For 6 crystals of four elements, the elastic constant C44, volume per atom, elastic constant C11 and Young's modulus were calculated with MACE-MPA-0, using MACE. The results are given in the table below.

| crystal | structure | C44 (GPa) | volume per atom (Å³) | C11 (GPa) | Young's modulus (GPa) |
|---|---|---|---|---|---|
| AlGaHg2O4 | P-3m1 | 13.2 | 13.2 | 240 | 112.5 |
| LuBi2ClO4 | P4/mmm | 14.2 | 16.9 | 155 | 80.7 |
| LiTi4TlO8 | F-43m | 26.2 | 12.2 | 150 | 71.7 |
| Ba2MoGeO6 | P4/mmm | 82.5 | 13.5 | 206 | 187.3 |
| Ta3Pt3SiGe2 | P-6 | 101.9 | 15.9 | 275 | 159.1 |
| Y3Sc2AlN6 | P3m1 | 117.5 | 12.6 | 345 | 287.9 |

Of all crystals listed, Y3Sc2AlN6 has the highest elastic constant C44 (117.5 GPa), while AlGaHg2O4 has the lowest (13.2 GPa). In most cases, the crystals with a higher elastic constant C44 are also those with a higher Young's modulus. The tendency does not hold for every pair. For LiTi4TlO8, the elastic constant C44 is higher than for AlGaHg2O4 (26.2 GPa and 13.2 GPa), but the Young's modulus is lower (71.7 GPa and 112.5 GPa).